Calculations with PET-OMat-S in UPET were carried out for 8 crystals of space group P3m1 that contain tin, and the resulting minimum optical phonon frequency and elastic constant C13 are tabulated below.

| crystal | min. optical phonon at Γ (cm⁻¹) | C13 (GPa) |
|---|---|---|
| Ni7Pd2Sn3 | 35.30 | 103.3 |
| Au3PdSn | 53.20 | 82.1 |
| Ag2PdSn | 48.01 | 72.5 |
| CoAgAu4Sn6 | 28.25 | 52.0 |
| Fe6Si3SnPb2 | 54.34 | 52.0 |
| VSi2SnC2 | 51.13 | 44.0 |
| CdSnSbN | 48.43 | 28.9 |
| MoSnPbC | 34.47 | 28.1 |

Fe6Si3SnPb2 has the highest minimum optical phonon frequency of the table, 54.34 cm⁻¹, and CoAgAu4Sn6 the lowest, 28.25 cm⁻¹. No systematic connection between the minimum optical phonon frequency and the elastic constant C13 can be made out from the values listed.